The table below contains 20 crystals of space group P6_3/mmc. For each of them it gives the density and density of states near the Fermi level, which were calculated with r2SCAN using the unnamed code.

| crystal | density (g/cm³) | DOS within 0.2 eV of the Fermi level (states/eV per atom) |
|---|---|---|
| ZnAgN | 7.672 | 0.10 |
| Zr3C2 | 6.229 | 0.21 |
| BaTaS3 | 5.814 | 0.27 |
| Hf2InN | 12.051 | 0.34 |
| TaInS2 | 7.115 | 0.37 |
| PaPt3 | 18.841 | 0.42 |
| Ti2Sn | 6.540 | 0.47 |
| VRh3 | 11.133 | 0.59 |
| ZrNi2Sn | 8.578 | 0.65 |
| BaCu | 4.640 | 0.66 |
| ZrAlNi2 | 6.759 | 0.67 |
| TiAg3 | 8.924 | 0.72 |
| Zr2TiN | 6.036 | 0.75 |
| TaGe | 9.681 | 0.84 |
| Ac3Si | 8.543 | 0.90 |
| Co3Si | 8.399 | 0.91 |
| Ti2Al | 4.128 | 1.03 |
| LiYTa | 7.232 | 1.12 |
| Hf3Bi | 13.865 | 1.17 |
| Sc2Ge | 4.606 | 1.26 |

There is no clear connection between the density of states near the Fermi level and the density among these crystals. The highest density in the table belongs to PaPt3, at 18.841 g/cm³. The lowest belongs to Ti2Al, at 4.128 g/cm³.